For 8 crystals of space group P6_3mc, mean nearest-neighbour distance, c-axis lattice thermal conductivity at 300 K and density were computed. The method was PET-OMat-S, and the program was UPET 0.3.1. The table shows the results.

| crystal | mean nearest-neighbour distance (Å) | c-axis lattice thermal conductivity at 300 K (W/(m K)) | density (g/cm³) |
|---|---|---|---|
| LiBeSb | 2.561 | 13.3 | 4.48 |
| ZnBeS2 | 2.176 | 18.1 | 3.32 |
| CdZnS2 | 2.412 | 9.4 | 4.35 |
| LiZnSb | 2.755 | 1.9 | 5.18 |
| ZnS | 2.359 | 25.0 | 4.00 |
| ZnHgS2 | 2.418 | 1.8 | 5.85 |
| Al3BN4 | 1.709 | 81.4 | 3.27 |
| GaAl3N4 | 1.910 | 104.3 | 3.93 |

Crystals with a larger mean nearest-neighbour distance mostly have a higher density as well. LiBeSb and ZnHgS2 break the trend. The mean nearest-neighbour distance is larger for LiBeSb (2.561 Å) than for ZnHgS2 (2.418 Å). The density is lower for LiBeSb (4.48 g/cm³) than for ZnHgS2 (5.85 g/cm³). The mean nearest-neighbour distance is almost equal for CdZnS2 (2.412 Å) and ZnHgS2 (2.418 Å). The density is not: 4.35 g/cm³ for CdZnS2, 5.85 g/cm³ for ZnHgS2. LiZnSb has the largest mean nearest-neighbour distance in the table, 2.755 Å. The smallest mean nearest-neighbour distance belongs to Al3BN4, with 1.709 Å.